# Crystals of space group I-42m: Debye temperature, elastic constant C44, elastic constant C33 and mean nearest-neighbour distance

Calculations with LDA, carried out in CP2K 2026.2, yielded the Debye temperature, elastic constant C44, elastic constant C33 and mean nearest-neighbour distance of the 10 crystals of space group I-42m shown in the table.

```
crystal     elastic Debye temperature (K)  C44 (GPa)  C33 (GPa)  mean nearest-neighbour distance (Å)
Ga4AsP3                            415.10      67.97     135.93                               2.3501
ZnGa2SiAs4                         357.98      60.17     117.44                               2.3833
Zn2GaAgS4                          318.64      41.81     106.29                               2.3032
In4AsP3                            285.18      43.23      96.23                               2.5395
GaCd2AgS4                          242.48      27.93      84.78                               2.3601
Al2CuAgTe4                         222.21      29.63      77.73                               2.5804
GaCd2AgSe4                         201.95      25.24      73.41                               2.4829
Ag2HgSnSe4                         167.18      21.72      71.22                               2.5695
Ag2HgSiTe4                         165.98      22.58      64.56                               2.6179
Cs2HgSnTe4                         123.97       7.75      48.79                               3.0135
```

The mean nearest-neighbour distance ranges from 2.3032 Å for Zn2GaAgS4 to 3.0135 Å for Cs2HgSnTe4. Crystals with a higher elastic constant C33 tend to have a smaller mean nearest-neighbour distance. The tendency is not followed by Ga4AsP3 and Zn2GaAgS4. Although the elastic constant C33 of Ga4AsP3 is higher (135.93 GPa against 106.29 GPa), its mean nearest-neighbour distance is larger than that of Zn2GaAgS4 (2.3501 Å against 2.3032 Å).